## Computed values of minimum optical phonon frequency, mean nearest-neighbour distance and maximum zone-centre phonon frequency without LO shift for crystals that contain indium

This table records the minimum optical phonon frequency, mean nearest-neighbour distance and maximum zone-centre phonon frequency without LO shift calculated for 9 crystals that contain indium. VASP was used with PBEsol throughout.

| crystal | structure | min. optical phonon at Γ (cm⁻¹) | mean nearest-neighbour distance (Å) | max. phonon at Γ, no LO shift (cm⁻¹) |
|---|---|---|---|---|
| In2CuAg | Pmm2 | 38.09 | 2.800 | 173 |
| In4SbAs3 | P3m1 | 27.45 | 2.661 | 213 |
| In2Ni3Sn | P6/mmm | 84.79 | 2.598 | 254 |
| In4As3P | Pm | 40.28 | 2.594 | 302 |
| In5SbP4 | I-4m2 | 33.49 | 2.583 | 313 |
| Y2ScInN4 | P4mm | 31.17 | 2.277 | 605 |
| ScInCd2O5 | P6_3/mmc | 21.33 | 2.147 | 613 |
| Ba2VInO6 | Fm-3m | 93.20 | 2.107 | 761 |
| LuAlIn2O6 | R3 | 132.89 | 2.000 | 630 |

No crystal in the table had a mean nearest-neighbour distance above that of In2CuAg, which was 2.800 Å, or below that of LuAlIn2O6, which was 2.000 Å. Crystals with a larger mean nearest-neighbour distance mostly had a lower maximum zone-centre phonon frequency without LO shift. Ba2VInO6 and LuAlIn2O6 went against this. With a mean nearest-neighbour distance of 2.107 Å, Ba2VInO6 exceeded LuAlIn2O6, at 2.000 Å, yet the maximum zone-centre phonon frequency without LO shift of Ba2VInO6 was 761 cm⁻¹ and thus higher than the 630 cm⁻¹ of LuAlIn2O6.